We run VASP with PBE+D3(BJ) on 8 elemental crystals and report their calculated density and volume per atom in the table.

\begin{tabular}{lrrr}
\hline
crystal & structure & density (g/cm³) & volume per atom (Å³) \\
\hline
Na & I4/mmm & 1.12 & 33.9 \\
Al & Amm2 & 2.83 & 15.8 \\
Sc & fcc & 3.19 & 23.4 \\
I & Fmmm & 5.62 & 37.5 \\
Ge & Pm-3m & 6.34 & 19.0 \\
Zr & fcc & 6.82 & 22.2 \\
Sb & P6\_3/mmc & 7.74 & 26.1 \\
Cd & bcc & 8.56 & 21.8 \\
\hline
\end{tabular}

In this table, the volume per atom and the density show no clear relation. Density follows from two quantities: the mean atomic mass in u and the volume per atom in Å³. Their ratio, times 1.6605, is the density in g/cm³. Of all entries, Cd has the highest density, at 8.56 g/cm³, and Na has the lowest, at 1.12 g/cm³.